### Crystals of three elements: band gap and mean nearest-neighbour distance

Here are the band gap and mean nearest-neighbour distance of 19 crystals of three elements, as obtained from PBEsol calculations with ABINIT. The mean atomic mass is given by the composition, so it does not come out of the calculations.

| crystal | mean atomic mass (u) | band gap (eV) | mean nearest-neighbour distance (Å) |
|---|---|---|---|
| TiTaW2 (Pmmm) | 149.1 | 0.00 | 2.745 |
| K2AuSb (Cmcm) | 99.2 | 0.91 | 3.088 |
| MgCuBi (half-Heusler) | 98.9 | 0.00 | 2.745 |
| CsNbSe3 (cubic perovskite) | 92.5 | 0.00 | 2.761 |
| TaCo6W (P-6m2) | 89.8 | 0.00 | 2.455 |
| GaIn3As4 (P-4m2) | 89.2 | 0.00 | 2.576 |
| SrZn2As2 (P-3m1) | 73.6 | 0.33 | 2.636 |
| BaMg2As2 (P-3m1) | 67.2 | 1.00 | 2.824 |
| VWN2 (Imm2) | 65.7 | 0.00 | 2.107 |
| MgZnSe2 (Cm) | 61.9 | 1.76 | 2.474 |
| GaIn5N6 (P3m1) | 60.7 | 0.00 | 2.102 |
| CuInS2 (P-4m2) | 60.6 | 0.00 | 2.334 |
| Hf3TiO8 (Cmmm) | 59.3 | 2.57 | 2.013 |
| Nb2PbO6 (P-31m) | 54.3 | 2.07 | 2.047 |
| AlInP2 (R3m) | 50.9 | 1.26 | 2.408 |
| ZnGeN2 (Pna2_1) | 41.5 | 1.86 | 1.899 |
| YScN2 (P4/mmm) | 40.5 | 0.00 | 2.337 |
| NaNbO3 (cubic perovskite) | 32.8 | 1.65 | 2.135 |
| SiGeO4 (P-42_1m) | 27.5 | 3.03 | 1.791 |

- There is a tendency for the mean nearest-neighbour distance to be larger where the mean atomic mass is higher.
- The trend breaks for VWN2 and AlInP2. Although VWN2 has the higher mean atomic mass of the two (65.7 u and 50.9 u), its mean nearest-neighbour distance is smaller, at 2.107 Å against 2.408 Å.
- The same happens with GaIn5N6 and YScN2. Although GaIn5N6 has the higher mean atomic mass, 60.7 u against 40.5 u, its mean nearest-neighbour distance of 2.102 Å is smaller than that of YScN2, which is 2.337 Å.

Band gaps from PBEsol usually fall short of the measured ones.